Calculated effective electron mass and formation energy of crystals that contain bismuth

Here you find 16 crystals that contain bismuth with their effective electron mass and formation energy, each calculated with r2SCAN in the unnamed code.

```
crystal            structure  electron mass (mₑ)  formation energy (eV/atom)
BiFeO3                   R3c                 3.8                     -1.4776
NbBiO4                  P2/c                 1.3                     -2.2876
AgBiO2                  P4mm                 1.1                     -0.6497
LiMoBiO6                Imma                 1.0                     -1.5137
V2BiSbO8                P422                 0.9                     -1.9875
NaZr2BiO6                 R3                 0.7                     -2.8184
V4Fe4BiAs3             P-43m                 0.6                     -0.1536
BiPO4                   Cmcm                 0.6                     -2.0862
LaGa2BiO6              P-3m1                 0.5                     -2.1705
LaAl2BiO6              P-3m1                 0.5                     -2.6815
TlBiO3                  Pbcm                 0.4                     -0.6841
LaBiO4                  C2/c                 0.4                     -2.1563
NaBiO2                  R-3m                 0.4                     -1.3589
AlBiO3                I4/mcm                 0.2                     -2.2251
AlBiO3      cubic perovskite                 0.2                     -2.1905
Bi4TeSeO4               Cmmm                 0.2                     -0.9911
```

In this table the effective electron mass does not follow the formation energy in any clear way.